Below are 14 crystals with the rock-salt structure with their volume per atom, transverse speed of sound and elastic constant C44. Each value was calculated in SIESTA with PW91.

| crystal | volume per atom (Å³) | transverse speed of sound (km/s) | C44 (GPa) |
|---|---|---|---|
| MgO | 9.79 | 5.911 | 141 |
| HfN | 11.75 | 3.408 | 121 |
| HfC | 12.59 | 3.826 | 172 |
| CdO | 13.58 | 2.595 | 52 |
| SnO | 16.99 | 2.239 | 27 |
| LaO | 17.32 | 2.998 | 53 |
| LaN | 18.88 | 3.259 | 76 |
| KF | 19.72 | 2.708 | 14 |
| YS | 21.17 | 3.095 | 24 |
| RbF | 23.33 | 2.165 | 14 |
| CsF | 27.75 | 1.587 | 9 |
| LaP | 27.90 | 2.985 | 34 |
| SnSe | 28.47 | 2.241 | 18 |
| PbSe | 30.48 | 1.859 | 16 |

The table shows a trend. Where the elastic constant C44 is higher, the volume per atom is mostly smaller. Compare LaP and KF. LaP has the higher elastic constant C44, 34 GPa against 14 GPa. But its volume per atom is larger, 27.90 Å³ against 19.72 Å³. Likewise, PbSe has a higher elastic constant C44 than CsF, 16 GPa against 9 GPa, but a larger volume per atom, 30.48 Å³ against 27.75 Å³. Series with one element going down a group: KF 19.72 Å³, RbF 23.33 Å³, CsF 27.75 Å³. Each step gives a higher value of volume per atom.